## Point defects in crystals that contain chlorine: substitution energy, change in volume per atom, distance to the site's neighbours and maximum gap near the Fermi level

Values of substitution energy, change in volume per atom, distance to the site's neighbours and maximum gap near the Fermi level for 12 point defects in crystals that contain chlorine are given below. They were calculated with GPAW 26.7.0 at the PBEsol level.

| crystal | crystal structure | defect | substitution energy (eV) | change in volume (%) | mean distance to neighbours (Å) | max. gap near the Fermi level (eV) |
|---|---|---|---|---|---|---|
| K2NaCl3 | P-3m1 | Rb-doped, cell of 24 atoms | 0.09 | 1.44 | 3.157 | 4.986 |
| Li2BrCl | Imma | Se-doped, cell of 32 atoms | 2.91 | 0.03 | 2.684 | 3.926 |
| LiCl | R-3m | Pb-doped, +1% biaxial strain in the (111) plane, cell of 32 atoms | 5.18 | 6.39 | 2.888 | 3.815 |
| CsCl | rock salt | Se-doped, cell of 32 atoms | 3.45 | 0.93 | 3.533 | 3.510 |
| CsLi2Cl3 | Cmcm | Cd-doped, cell of 24 atoms | 3.58 | 6.74 | 2.734 | 2.927 |
| Rb2ICl | P4/mmm | Te-doped, cell of 32 atoms | 3.23 | 2.59 | 3.641 | 2.523 |
| Cs2LiInCl4 | P4mm | Se-doped, cell of 32 atoms | 3.46 | 0.42 | 2.553 | 2.521 |
| Cs3Sb2Cl9 | P321 | As-doped, cell of 28 atoms | 0.62 | -2.28 | 2.505 | 2.191 |
| RbKTiCl6 | F-43m | Sn-doped, cell of 36 atoms | 2.94 | 1.67 | 2.439 | 2.119 |
| Ca2AsCl | P3m1 | Se-doped, cell of 36 atoms | 1.79 | -0.14 | 2.843 | 1.649 |
| K3BaSe2Cl | P4/mmm | Te-doped, cell of 28 atoms | 2.96 | 2.16 | 3.301 | 1.277 |
| Cu3TeS3Cl | R3m | Se-doped, cell of 32 atoms | 1.44 | 0.13 | 2.366 | 0.588 |

Where the change in volume per atom is larger, the substitution energy is mostly higher too. The tendency does not hold for Rb-doped K2NaCl3 and Se-doped Li2BrCl. Here Rb-doped K2NaCl3 has the larger change in volume per atom, 1.44 % against 0.03 %, but a lower substitution energy, 0.09 eV against 2.91 eV. Of the crystals listed, 4 contain lithium. Their mean substitution energy is 3.78 eV, against 2.06 eV for the others. The highest substitution energy is found for Pb-doped LiCl, with 5.18 eV. The lowest is found for Rb-doped K2NaCl3, with 0.09 eV.

Each defect is neutral. Its energy assumes that atoms are exchanged with the pure elements.